Bulk moduli of crystals that contain sulfur

The bulk moduli listed here for 9 crystals that contain sulfur are calculated values. We obtained them with PBEsol in the unnamed plane-wave code. The mean atomic mass is included for reference. It follows from the formula and involves no calculation of the crystal.

```
crystal          mean atomic mass (u)  bulk modulus (GPa)
ZrS (Fm-3m)                        62                 148
TiS (R-3m)                         40                 144
SeS (Fm-3m)                        56                  89
HgS (P6_3mc)                      116                  60
PbSnS2 (Cc)                        98                  42
PbSnS2 (Pmc2_1)                    98                  40
PbS (Cmcm)                        120                  37
SnS (F-43m)                        75                  36
K2SO4 (Pnma)                       25                  30
```

The highest bulk modulus here is that of ZrS, 148 GPa, and the lowest is that of K2SO4, 30 GPa. Sorting by mean atomic mass does not put the crystals in any recognisable order of bulk modulus. The mean bulk modulus is 39 GPa among the 3 crystals that contain tin and 85 GPa among the others.